Listed below are the densities of states near the Fermi level of 17 crystals that contain copper, as calculated using LDA (VWN) and the FLEUR MaX-R8.1 code. The crystal structures had previously been relaxed with PBEsol. The mean atomic mass is not a calculated quantity but follows directly from the chemical formula.

| crystal | mean atomic mass (u) | DOS within 0.2 eV of the Fermi level (states/eV per atom) |
|---|---|---|
| CuAu2 (P-3m1) | 152 | 0.281 |
| CuAuSn (I4/mmm) | 126 | 0.300 |
| InCuAu (P6_3/mmc) | 125 | 0.198 |
| CaCuBi (half-Heusler) | 104 | 0.074 |
| CuAgRu (P3m1) | 91 | 0.929 |
| LaMnCu2 (P4/mmm) | 80 | 0.742 |
| ZrCu (WC type) | 77 | 0.942 |
| Cu3Sn (Pmmn) | 77 | 0.263 |
| ZnNiCu2 (P4/mmm) | 63 | 0.274 |
| Pr2CuO4 (I4/mmm) | 58 | 2.575 |
| AlCu3 (Fm-3m) | 54 | 0.263 |
| Al3InCu2 (Fmm2) | 54 | 0.349 |
| Al3Cu2Rh (Fmm2) | 52 | 0.385 |
| Al3Cu5 (Cmmm) | 50 | 0.228 |
| Al2Ni2Cu (P3m1) | 47 | 0.545 |
| Al3CoCu2 (Fmm2) | 44 | 0.498 |
| MgAl2Cu (Cmcm) | 35 | 0.272 |

In the present data, the mean atomic mass gives no reliable indication of the density of states near the Fermi level. The density of states near the Fermi level is highest for Pr2CuO4 (2.575 states/eV per atom) and lowest for CaCuBi (0.074 states/eV per atom).